This table covers 13 point defects in crystals that contain silicon. The maximum gap near the Fermi level and change in volume per atom shown for each were calculated with r2SCAN, with the unnamed plane-wave code as the code.

```
crystal     crystal structure                      defect  max. gap near the Fermi level (eV)  change in volume (%)
SiO2                     C2/c   H-doped, cell of 36 atoms                               3.433                   1.7
Y2Si2O7                  C2/m  Hf-doped, cell of 33 atoms                               4.712                  −1.6
Si4Ge                    R-3m   B-doped, cell of 40 atoms                               0.649                  −2.2
CdCu2SiTe4              I-42m  Bi-doped, cell of 32 atoms                               0.405                   0.5
HfSi4C5                   I-4   N-doped, cell of 40 atoms                               1.999                  −0.6
ZrSiO4               I4_1/amd                      25% Sc                               5.199                   0.0
Si3Ge                    P2/m   P-doped, cell of 32 atoms                               0.631                  −0.7
Cu2HgSiTe4              I-42m  Br-doped, cell of 32 atoms                               0.297                   2.0
La2Si2O7               P2_1/m                    12.5% Bi                               2.918                   1.7
Si9Ge                      Cm                     5.56% B                               0.584                  −4.5
Si13Sn                     R3   B-doped, cell of 28 atoms                               0.574                  −3.1
SiC                    P6_3mc   P-doped, cell of 48 atoms                               1.240                   2.5
Mg2Si2AsP3                 C2  Te-doped, cell of 32 atoms                               1.465                   2.1
```

Looking at the change in volume per atom, P-doped SiC comes out on top with 2.5 %, and Si9Ge with 5.56% B comes last with −4.5 %. The maximum gap near the Fermi level does not follow the change in volume per atom in any obvious way here. The 3 crystals that contain germanium have a mean change in volume per atom of −2.5 %, compared with 0.5 % for the others.